Consider 14 point defects in crystals that contain niobium. For each of them, distance to the site's neighbours, density of states near the Fermi level and change in volume per atom were calculated with PBEsol, using VASP 6.6.1, and the results are collected in the table.

| crystal | crystal structure | defect | mean distance to neighbours (Å) | DOS within 0.4 eV of the Fermi level (states/eV per atom) | change in volume (%) |
|---|---|---|---|---|---|
| Nb3In | Pm-3n | Zn-doped, cell of 32 atoms | 2.866 | 1.293 | -1.0 |
| Nb3Pt | Pm-3n | 25% Fe | 2.801 | 0.934 | -1.4 |
| Nb3Ir | Pm-3n | W-doped, cell of 32 atoms | 2.953 | 0.766 | -0.4 |
| TaNbSi2 | Pmm2 | 12.5% As | 2.881 | 0.453 | 1.2 |
| Nb4SiC3 | P6_3/mmc | 25% Sb | 2.934 | 0.439 | 1.8 |
| NbC | rock salt | 12.5% Cl | 2.461 | 0.438 | 6.0 |
| NbP | NiAs type | 5.56% O | 2.479 | 0.405 | -1.3 |
| TaNb2Al12Mo | Pmmm | 8.33% Ge | 2.824 | 0.403 | -0.1 |
| TaNbN2 | Pmm2 | 25% C | 2.223 | 0.339 | 1.2 |
| Ti2NbCN2 | Immm | 25% P | 2.385 | 0.327 | 9.7 |
| ZrNbC2 | R-3m | Ta-doped, cell of 28 atoms | 2.231 | 0.294 | 0.0 |
| Nb2W3C2N3 | P3m1 | P-doped, cell of 40 atoms | 2.329 | 0.268 | 2.0 |
| Ta2NbN3 | P3 | 8.33% Sb | 2.307 | 0.143 | 2.2 |
| Ta5NbN6 | P-62m | 5.56% C | 2.130 | 0.094 | 0.3 |

At the top of the range stands W-doped Nb3Ir, with a distance to the site's neighbours of 2.953 Å. At the bottom stands Ta5NbN6 with 5.56% C, with 2.130 Å. Density of states near the Fermi level and distance to the site's neighbours tend to move together here, a higher density of states near the Fermi level mostly coming with a larger distance to the site's neighbours. Against the tendency, Nb3Pt with 25% Fe combines a higher density of states near the Fermi level than Nb4SiC3 with 25% Sb (0.934 states/eV per atom against 0.439 states/eV per atom) with a distance to the site's neighbours that is smaller (2.801 Å against 2.934 Å).